# Calculated work function and density of states near the Fermi level for films with (110) faces

We calculated work function and density of states near the Fermi level for 11 films with (110) faces. All values come from LDA calculations carried out in VASP 6.6.1. All crystals were first relaxed with PBE, and the calculations were then performed on the relaxed structures.

| crystal | crystal structure | film | work function (eV) | DOS within 0.2 eV of the Fermi level (states/eV per atom) |
|---|---|---|---|---|
| TiN(110) | rock salt | 7.5 Å | 3.42 | 0.52 |
| Sc2BC2(110) | I4/mmm | 9.4 Å | 3.64 | 0.33 |
| LiInAgGe(110) | – | 9 Å, In at the surface | 3.92 | 0.28 |
| ZrTiC2(110) | P4/mmm | 9.1 Å | 4.33 | 0.18 |
| TiNbSi4(110) | F222 | 6.3 Å | 4.40 | 0.65 |
| LiAgPdGe(110) | – | 9 Å, Pd at the surface | 4.51 | 0.33 |
| MoSiGe(110) | I4mm | 9.3 Å | 4.53 | 0.60 |
| TiRu(110) | CsCl type | 13.1 Å | 4.70 | 0.65 |
| W(110) | bcc | 6.8 Å | 5.10 | 0.94 |
| AlGaCo2(110) | P4/mmm | 10.1 Å | 5.13 | 0.66 |
| Pt3Ir(110) | P4/mmm | 7.9 Å | 5.95 | 1.63 |

In density of states near the Fermi level, the table spans from ZrTiC2(110), at 0.18 states/eV per atom, up to Pt3Ir(110), at 1.63 states/eV per atom. On the whole, work function and density of states near the Fermi level rise together in this table: where the work function is larger, the density of states near the Fermi level is mostly higher too. A departure from this pattern is seen for ZrTiC2(110) and TiN(110). Their work functions are 4.33 eV and 3.42 eV, so ZrTiC2(110) has the larger work function, but the densities of states near the Fermi level are 0.18 states/eV per atom and 0.52 states/eV per atom, so the density of states near the Fermi level of ZrTiC2(110) is lower.